We computed the band gap and ionisation energy of 9 films with (100) faces with optB88-vdW in CP2K 2026.2. The values are listed below. All structures were taken from an earlier relaxation with PBE.

```json
[
  {"crystal": "SrZnPF(100)", "crystal structure": "–", "film": "8 Å, Zn at the surface", "band gap (eV)": 1.20, "ionisation energy (eV)": 4.07},
  {"crystal": "Sr2ZnCdP2F2(100)", "crystal structure": "–", "film": "8 Å, Cd at the surface", "band gap (eV)": 0.43, "ionisation energy (eV)": 3.73},
  {"crystal": "Sr2MgZnP2F2(100)", "crystal structure": "–", "film": "8 Å, Mg at the surface", "band gap (eV)": 0.72, "ionisation energy (eV)": 3.73},
  {"crystal": "Cd2SnF6(100)", "crystal structure": "I4/mmm", "film": "4.0 Å", "band gap (eV)": 1.89, "ionisation energy (eV)": 6.36},
  {"crystal": "ZnGeN2(100)", "crystal structure": "Pna2_1", "film": "13.8 Å", "band gap (eV)": 1.00, "ionisation energy (eV)": 5.76},
  {"crystal": "Cd4PbSe5(100)", "crystal structure": "Imm2", "film": "6.6 Å", "band gap (eV)": 1.20, "ionisation energy (eV)": 5.32},
  {"crystal": "ZrHfO4(100)", "crystal structure": "I-4m2", "film": "8.0 Å", "band gap (eV)": 3.99, "ionisation energy (eV)": 6.99},
  {"crystal": "Na6PbO5(100)", "crystal structure": "I4mm", "film": "7.8 Å", "band gap (eV)": 0.15, "ionisation energy (eV)": 3.92},
  {"crystal": "ZnAg2SiSe4(100)", "crystal structure": "I-4", "film": "15.0 Å", "band gap (eV)": 1.01, "ionisation energy (eV)": 5.78}
]
```

The mean ionisation energy is 3.84 eV for the 3 crystals that contain phosphorus and 5.69 eV for all other entries. In most cases, a higher ionisation energy goes together with a larger band gap. A comparison of ZnGeN2(100) with SrZnPF(100) runs against this tendency: ZnGeN2(100) has a higher ionisation energy (5.76 eV against 4.07 eV), and yet its band gap, 1.00 eV, is smaller than the 1.20 eV of SrZnPF(100).